### Table of elastic constant C11, effective electron mass and Debye temperature for crystals that contain oxygen

Each of the 10 crystals that contain oxygen in the table was calculated with r2SCAN+D3(BJ)-ATM in the unnamed plane-wave code, and the columns give the resulting elastic constant C11, effective electron mass and Debye temperature.

<table>
<tr><th>crystal</th><th>structure</th><th>C11 (GPa)</th><th>electron mass (mₑ)</th><th>elastic Debye temperature (K)</th></tr>
<tr><td>LiAuO</td><td>I4/mmm</td><td>137.58</td><td>0.390</td><td>240.00</td></tr>
<tr><td>SnSiO4</td><td>F-43m</td><td>133.43</td><td>0.510</td><td>363.06</td></tr>
<tr><td>LaTaGe2O8</td><td>I-4m2</td><td>336.50</td><td>2.186</td><td>464.92</td></tr>
<tr><td>TiSiO4</td><td>F-43m</td><td>146.31</td><td>3.767</td><td>468.05</td></tr>
<tr><td>KLaHf2O6</td><td>P4/mmm</td><td>345.55</td><td>1.128</td><td>499.67</td></tr>
<tr><td>LaTaSiGeO8</td><td>I-4m2</td><td>373.55</td><td>2.412</td><td>511.84</td></tr>
<tr><td>ScInO3</td><td>R3c</td><td>312.60</td><td>0.405</td><td>532.76</td></tr>
<tr><td>Ba2AlSbO6</td><td>P4/mmm</td><td>305.06</td><td>0.300</td><td>576.42</td></tr>
<tr><td>La2YAl3O9</td><td>P-3m1</td><td>430.42</td><td>0.528</td><td>727.83</td></tr>
<tr><td>ScAlO3</td><td>R3c</td><td>408.80</td><td>3.165</td><td>808.34</td></tr>
</table>

Most crystals with a higher Debye temperature also show a higher elastic constant C11, although the pattern is not strict. Against this tendency, Ba2AlSbO6 combines a higher Debye temperature than KLaHf2O6 (576.42 K against 499.67 K) with an elastic constant C11 that is lower (305.06 GPa against 345.55 GPa).